This table covers shear modulus, band gap and effective electron mass for 14 crystals that contain tin. The numbers come from calculations. They were run in VASP 6.6.1 with PBEsol.

| crystal | structure | shear modulus (GPa) | band gap (eV) | electron mass (mₑ) |
|---|---|---|---|---|
| SiGeSn2O8 | I-4 | 57.57 | 1.59 | 0.21 |
| HfSi2SnO8 | Immm | 131.30 | 2.52 | 0.34 |
| Mg4TiSnO8 | F-43m | 75.87 | 2.96 | 0.35 |
| Si3SnC2 | P321 | 92.07 | 0.80 | 0.39 |
| CdSnP2 | I-42d | 30.19 | 0.36 | 0.04 |
| Ti4Pt4SnPb3 | P-43m | 49.61 | 0.77 | 0.65 |
| BaSrHfSnO6 | P4_2/mmc | 100.49 | 3.47 | 0.35 |
| Si9Ge2Sn | Cm | 55.21 | 0.31 | 0.26 |
| Be2SiSnP4 | I-4 | 58.60 | 0.77 | 0.32 |
| Hf2SiSnO8 | I-4m2 | 68.60 | 3.47 | 0.54 |
| GeSnO4 | I4_1/a | 55.82 | 1.20 | 0.16 |
| SnSiO4 | Pmmm | 113.38 | 1.71 | 0.26 |
| ZrSnSe2S2 | P-4 | 6.18 | 0.98 | 0.67 |
| SnPbSeS | R3m | 32.18 | 0.71 | 0.39 |

The band gap and the shear modulus tend to rise together. A larger band gap usually comes with a higher shear modulus. Some crystals may not follow. Not every pair fits. ZrSnSe2S2 has the larger band gap, 0.98 eV compared with 0.31 eV for Si9Ge2Sn. Its shear modulus, 6.18 GPa, is lower than the 55.21 GPa of Si9Ge2Sn. Hf2SiSnO8 and SnSiO4 likewise go against the tendency. The band gap of Hf2SiSnO8 is 3.47 eV, and that of SnSiO4 is 1.71 eV. The larger band gap belongs to Hf2SiSnO8. Even so, Hf2SiSnO8 has the lower shear modulus. Its value is 68.60 GPa, compared with 113.38 GPa for SnSiO4.